## Maximum gap near the Fermi level and maximum atomic spin moment of point defects in crystals that contain potassium

Each row holds one of 8 point defects in crystals that contain potassium, with its maximum gap near the Fermi level and maximum atomic spin moment as calculated by HSE06 in VASP 6.6.1. Before these calculations, we relax all crystal structures with PBEsol.

| crystal | crystal structure | defect | max. gap near the Fermi level (eV) | max. spin moment of an atom (μB) |
|---|---|---|---|---|
| K4ZnAsP | R3m | Li-doped, cell of 28 atoms | 1.0 | 0.22 |
| KInTe2 | I4/mcm | Pb-doped, cell of 32 atoms | 0.7 | 0.11 |
| K3Sb | Fm-3m | K vacancy (next to 8 K), cell of 31 atoms | 1.3 | 0.07 |
| K2V2MnO7 | P-42_1m | V vacancy, cell of 23 atoms | 1.6 | 4.13 |
| Rb2KTaO8 | I-42m | Rb vacancy, cell of 23 atoms | 4.7 | 0.13 |
| K6MnSe4 | P6_3mc | Se vacancy (7-fold site), cell of 43 atoms | 1.5 | 4.44 |
| RbKIBr | P4/mmm | Br vacancy, cell of 31 atoms | 4.2 | 0.01 |
| K3Au3Sb2 | R-3m | Sb vacancy, cell of 31 atoms | 1.0 | 0.02 |

The maximum atomic spin moment and the maximum gap near the Fermi level show no clear relation in this table. The Se vacancy in K6MnSe4 has the largest maximum atomic spin moment in the table, at 4.44 μB, and the Br vacancy in RbKIBr has the smallest, at 0.01 μB.